## Summary of electron affinity, minimum direct gap and ionisation energy across films with (010) faces

For 10 films with (010) faces, the table lists electron affinity, minimum direct gap and ionisation energy. These are calculated values, obtained with PBE in SIESTA.

| crystal | crystal structure | film | electron affinity (eV) | minimum direct gap (eV) | ionisation energy (eV) |
|---|---|---|---|---|---|
| ZrO2(010) | P2_1/c | 13.1 Å | 1.1 | 2.34 | 3.4 |
| Ba2LaTaO6(010) | C2/m | 6.1 Å | 1.6 | 2.64 | 4.2 |
| TlAgTe(010) | Pnma | 4.9 Å | 3.0 | 0.60 | 3.6 |
| BaGa2As2(010) | P2_1/c | 20.2 Å | 3.4 | 0.78 | 4.1 |
| Si2Ge3Sn(010) | Imm2 | 12.3 Å, H-capped | 3.5 | 0.75 | 4.2 |
| Ta2O5(010) | Cmmm | 6.5 Å | 3.5 | 2.85 | 5.3 |
| Ag2S(010) | Cmcm | 11.1 Å | 4.0 | 1.56 | 5.5 |
| BiSb3Te4Se2(010) | Cm | 6.3 Å | 4.2 | 0.19 | 4.4 |
| GaInS3(010) | Cm | 7.6 Å | 4.4 | 1.58 | 6.0 |
| GeSnO4(010) | P2_1/c | 9.9 Å | 6.5 | 0.87 | 7.4 |

GeSnO4(010) has the highest ionisation energy in the table, at 7.4 eV, and ZrO2(010) the lowest, at 3.4 eV. There is a general tendency for the ionisation energy to be higher where the electron affinity is larger. There are exceptions, such as BaGa2As2(010) compared with Ba2LaTaO6(010). The electron affinity is larger for BaGa2As2(010), at 3.4 eV rather than 1.6 eV, and yet the ionisation energy is lower, at 4.1 eV rather than 4.2 eV.